Crystals that contain tin: volume per atom, density, shear modulus and minimum optical phonon frequency

For 9 crystals that contain tin I have computed the volume per atom, density, shear modulus and minimum optical phonon frequency with PET-MAD-S 1.6, using UPET 0.3.1. The results are collected in the table below.

| crystal | structure | volume per atom (Å³) | density (g/cm³) | shear modulus (GPa) | min. optical phonon at Γ (cm⁻¹) |
|---|---|---|---|---|---|
| Si7SnC8 | P3m1 | 11.061 | 3.860 | 155.69 | 78.1 |
| Si2Ge3SnN8 | C2 | 11.229 | 5.332 | 107.29 | 131.8 |
| NaCuSnN2 | P-4m2 | 15.427 | 5.021 | 24.65 | 34.0 |
| Ag2SiSn | Pmn2_1 | 19.913 | 7.558 | 12.63 | 45.9 |
| Sn2BrNF4 | Pmmm | 21.084 | 4.010 | 28.11 | −305.0 |
| GeSnSeS | P4/mmm | 23.710 | 5.294 | 29.07 | −168.9 |
| Si6Ge3Sn7 | Pm | 26.901 | 4.697 | 29.58 | 25.6 |
| SnPb5Se3S3 | Cm | 27.825 | 7.399 | 23.89 | 13.8 |
| SnPb3Te4 | C2/m | 34.493 | 7.526 | 20.49 | 28.8 |

No crystal in the table exceeds Si7SnC8 in shear modulus (155.69 GPa), and none falls below Ag2SiSn (12.63 GPa). I find that shear modulus and density tend to move in opposite directions: where the shear modulus is higher, the density is usually lower. Consider Si2Ge3SnN8 and Sn2BrNF4. The shear modulus is 107.29 GPa for Si2Ge3SnN8 and 28.11 GPa for Sn2BrNF4, so Si2Ge3SnN8 has the higher shear modulus. Its density, however, is higher: 5.332 g/cm³, as against 4.010 g/cm³. The mean shear modulus is 76.30 GPa for the 4 crystals that contain silicon and 25.24 GPa for all the others. The phonon frequencies in the table include negative values where the computed frequency is imaginary. I read each of these as a sign that the structure is not stable in this form. Whether all of these crystals can be synthesised is not something these calculations reveal, and some of them exist only on paper.